## Ionisation energy, electron affinity, surface energy and mean nearest-neighbour distance across a set of films that contain sulfur

Below are ionisation energy, electron affinity, surface energy and mean nearest-neighbour distance for 7 films that contain sulfur. Every value is a calculated result. The calculations used PBE and were run in the unnamed plane-wave code.

| crystal | crystal structure | film | ionisation energy (eV) | electron affinity (eV) | surface energy (J/m²) | mean nearest-neighbour distance (Å) |
|---|---|---|---|---|---|---|
| Ag2S(010) | Cmcm | 3.7 Å | 5.790 | 3.6 | 0.084 | 2.40 |
| Zn3CdSe2S2(11-20) | P3m1 | 8.0 Å | 5.880 | 4.0 | 0.228 | 2.38 |
| CdPbSeS(11-20) | R3m | 6.3 Å | 5.372 | 3.7 | 0.272 | 2.58 |
| Be3CdTe2S2(11-20) | R3m | 5.9 Å | 5.561 | 4.0 | 0.301 | 2.23 |
| CuAsS(100) | Pnma | 22.9 Å | 4.331 | 4.3 | 0.328 | 2.28 |
| LiCuS(11-20) | P6_3/mmc | 7.8 Å | 5.417 | 3.2 | 0.361 | 2.30 |
| GaMo4S8(001) | F-43m | 4.9 Å | 4.845 | 4.8 | 0.406 | 2.33 |

For GaMo4S8(001), the surface energy is 0.406 J/m². No other crystal in the table reaches this value. At the other end, Ag2S(010) has the lowest surface energy, 0.084 J/m². The ionisation energy and the surface energy mostly move in opposite directions. Where the ionisation energy is higher, the surface energy is usually lower. Compare Zn3CdSe2S2(11-20) with Ag2S(010). The ionisation energy is 5.880 eV for Zn3CdSe2S2(11-20) and 5.790 eV for Ag2S(010), so it is higher for Zn3CdSe2S2(11-20). The surface energy is 0.228 J/m² for Zn3CdSe2S2(11-20) and 0.084 J/m² for Ag2S(010), which is higher for Zn3CdSe2S2(11-20).